Calculated density of states near the Fermi level and work function for films with (10-10) faces

This file holds density of states near the Fermi level and work function for 10 films with (10-10) faces. The values come from r2SCAN+SOC calculations run in the unnamed plane-wave code. The structures used here come from an earlier relaxation with PBEsol.

| crystal | crystal structure | film | DOS within 0.2 eV of the Fermi level (states/eV per atom) | work function (eV) |
|---|---|---|---|---|
| BaCaLi4(10-10) | – | 11 Å, Ba at the surface | 0.74 | 2.23 |
| SrCaLi4(10-10) | – | 11 Å, Sr at the surface | 0.72 | 2.55 |
| CaLi2(10-10) | – | 11 Å, Ca at the surface | 0.70 | 2.81 |
| ZrHf2C3(10-10) | P-3m1 | 8.5 Å | 0.60 | 3.93 |
| NbMoAs2(10-10) | P-3m1 | 11.5 Å | 0.52 | 4.65 |
| HfTi2N3(10-10) | P-3m1 | 5.3 Å | 0.40 | 4.15 |
| TiMoN2(10-10) | P-3m1 | 12.3 Å | 0.35 | 3.78 |
| Zr2HfN3(10-10) | P-3m1 | 11.1 Å | 0.33 | 3.80 |
| TaNbC2(10-10) | P-3m1 | 8.1 Å | 0.33 | 4.60 |
| PtTe2(10-10) | CdI2 type | 7.0 Å | 0.17 | 4.90 |

In most cases, the density of states near the Fermi level is lower where the work function is larger. This is a tendency, not a rule. Compare NbMoAs2(10-10) and Zr2HfN3(10-10). NbMoAs2(10-10) has the larger work function, 4.65 eV against 3.80 eV. But its density of states near the Fermi level is higher, 0.52 states/eV per atom against 0.33 states/eV per atom. The work function is largest for PtTe2(10-10) and smallest for BaCaLi4(10-10). The values are 4.90 eV and 2.23 eV.